Lattice parameter b and lattice parameter c for a set of crystals of space group Pmc2_1 that contain germanium

Below, 9 crystals of space group Pmc2_1 that contain germanium are listed together with their lattice parameter b and lattice parameter c. All values were obtained from calculations with PBE in Quantum ESPRESSO.

| crystal | b (Å) | c (Å) |
|---|---|---|
| IrRuGe2 | 6.6097 | 5.9479 |
| Pt2SiGe | 6.0919 | 5.7422 |
| Pd2SiGe | 6.2554 | 5.7060 |
| PdIrGe2 | 6.3050 | 5.6110 |
| PtIrGe2 | 6.2728 | 5.5974 |
| NiPtGe2 | 6.0639 | 5.5810 |
| NiPdSiGe | 6.0621 | 5.4801 |
| Ni2SiGe | 5.7449 | 5.2935 |
| CoNiSiGe | 5.9071 | 5.2860 |

Crystals with a larger lattice parameter b tend to have a larger lattice parameter c as well. The tendency is not followed by PdIrGe2 and Pt2SiGe. Although the lattice parameter b of PdIrGe2 is larger (6.3050 Å against 6.0919 Å), its lattice parameter c is smaller than that of Pt2SiGe (5.6110 Å against 5.7422 Å). The largest lattice parameter b in the table is found for IrRuGe2 (6.6097 Å), the smallest for Ni2SiGe (5.7449 Å).